**Computed density of states near the Fermi level and Fermi velocity for crystals that contain tin**

For 14 crystals that contain tin, the density of states near the Fermi level and Fermi velocity were calculated with PBEsol using FLEUR, and the results are given in the following table. Before these calculations, the structures had been relaxed using PBE. The mean atomic mass given in the table was not a result of the calculations but followed from the chemical formula.

| crystal | mean atomic mass (u) | DOS within 0.2 eV of the Fermi level (states/eV per atom) | mean Fermi velocity (×10⁵ m/s) |
|---|---|---|---|
| Li2AgSn (F-43m) | 60.12 | 0.3 | 9.901 |
| Pt3Sn (Cu3Au type) | 175.99 | 0.3 | 2.984 |
| SiSn (P-3m1) | 73.40 | 0.3 | 4.366 |
| Ag3Sn (Cu3Au type) | 110.58 | 0.3 | 11.329 |
| PtSn2 (fluorite) | 144.17 | 0.4 | 9.013 |
| CdAuSn2 (P-3m1) | 136.70 | 0.4 | 8.280 |
| InAuSn2 (P-3m1) | 137.30 | 0.4 | 9.269 |
| SnPbSbP (R3m) | 119.66 | 0.4 | 7.126 |
| LiNiSn2 (P-3m1) | 75.76 | 0.5 | 7.071 |
| InSn (Cmme) | 116.76 | 0.5 | 10.119 |
| NiAuSnBi (P3m1) | 145.84 | 0.5 | 7.004 |
| TaSiSnC (Pmm2) | 84.94 | 0.6 | 3.491 |
| Si2Sn (antifluorite) | 58.29 | 0.6 | 10.358 |
| Ti3Sn (Cu3Au type) | 65.58 | 1.4 | 1.853 |

No crystal in the table exceeded Ag3Sn in Fermi velocity (11.329 ×10⁵ m/s), and none fell below Ti3Sn (1.853 ×10⁵ m/s). Across these crystals, the density of states near the Fermi level varied without any evident pattern with respect to the Fermi velocity.